Table of surface energy and net spin moment per atom for films with (110) faces that contain oxygen

The table holds the surface energy and net spin moment per atom of 9 films with (110) faces that contain oxygen. All values are my own calculations with PBEsol, run in the unnamed plane-wave code.

```
crystal          crystal structure    film  surface energy (J/m²)  net moment per atom (μB)
TaCrO4(110)                 I4_1md   4.6 Å                  1.265                      0.50
MgVO3(110)                    Cmcm   9.3 Å                  1.194                      0.20
EuO(110)                 rock salt   7.0 Å                  1.158                      3.50
Ca2Ti2MnO8(110)               C2/m  10.4 Å                  0.959                      0.23
Ba2FeBiO6(110)               Fm-3m   8.7 Å                  0.838                      0.37
V2Mn2O7(110)                  C2/m  15.0 Å                  0.632                      0.91
VO2(110)                    rutile   9.6 Å                  0.572                      0.33
Mn2As2O7(110)                 C2/m  15.7 Å                  0.429                      0.91
MoSnO4(110)                 I4_1md   4.7 Å                  0.231                      0.00
```

The net spin moment per atom and the surface energy appear unrelated here.